**Computed Fermi velocity and lattice parameter c of crystals of space group P6/mmm**

Calculated values of Fermi velocity and lattice parameter c follow for 10 crystals of space group P6/mmm. Method: MS2. Program: VASP. Mean atomic mass is included for reference. It is derived from the formula alone.

```
crystal  mean Fermi velocity (×10⁵ m/s)  mean atomic mass (u)   c (Å)
NbGa2                             4.531                  77.5  2.7716
LaHg2                             5.480                 180.0  3.5681
YHg2                              6.029                 163.4  3.4721
CaHg2                             6.388                 147.1  3.6032
YGa2                              6.650                  76.1  4.0734
WB2                               7.095                  68.5  3.4098
YSi2                              7.140                  48.4  4.0108
MgB2                              8.272                  15.3  3.4910
NbB2                              8.447                  38.2  3.3455
TaB2                              9.062                  67.5  3.3362
```

The trend is negative. Crystals whose Fermi velocity is higher usually show a lower mean atomic mass. YHg2 and NbGa2 go against this. YHg2 has the higher Fermi velocity (6.029 ×10⁵ m/s against 4.531 ×10⁵ m/s), yet its mean atomic mass is higher: 163.4 u against 77.5 u. The Fermi velocity ranges from 4.531 ×10⁵ m/s for NbGa2 to 9.062 ×10⁵ m/s for TaB2. For crystals that contain boron (4 of them), the average Fermi velocity is 8.219 ×10⁵ m/s. For the others it is 6.036 ×10⁵ m/s.